We calculated the mean nearest-neighbour distance and minimum optical phonon frequency of 19 crystals that contain mercury at the PBEsol level with the unnamed code. The values are listed in the table below.

| crystal | structure | mean nearest-neighbour distance (Å) | min. optical phonon at Γ (cm⁻¹) |
|---|---|---|---|
| Zn5HgSe2S4 | P3m1 | 2.35 | 25 |
| BaMg2Hg3O6 | C2/m | 2.05 | 30 |
| Be2CdHgS4 | P3m1 | 2.23 | 24 |
| HgTe4S | Pmmn | 2.78 | -44 |
| ZnHgSeS | Pmm2 | 2.42 | 35 |
| HgS | P6_3mc | 2.54 | 14 |
| BeCdHgSe3 | P3m1 | 2.42 | 21 |
| GaInHgTe4 | I-4 | 2.69 | 40 |
| CdHgTeSe | Pmm2 | 2.70 | 23 |
| GaHgSbTe | R3m | 2.68 | 26 |
| ZnHgSeS | P3m1 | 2.44 | 18 |
| Mg2ZnHgO4 | P4mm | 2.06 | 42 |
| HgZnTe2 | P3m1 | 2.68 | 26 |
| HgPb2SeS2 | P-3m1 | 2.87 | 47 |
| Cd3Hg2SeS4 | I-4m2 | 2.54 | 18 |
| Cd2HgSe3 | P3m1 | 2.64 | 24 |
| Zn2Hg3Pb3Se8 | Cmm2 | 2.59 | -26 |
| Hg5Se2S3 | I-4m2 | 2.58 | 17 |
| Zn3HgTe2Se2 | P3m1 | 2.54 | 21 |

The data do not reveal any clear connection between the minimum optical phonon frequency and the mean nearest-neighbour distance. Across the table, the mean nearest-neighbour distance is largest for HgPb2SeS2 (2.87 Å) and smallest for BaMg2Hg3O6 (2.05 Å).

The table follows the usual convention of reporting imaginary phonon frequencies as negative values. A structure with such a frequency is not stable in this form.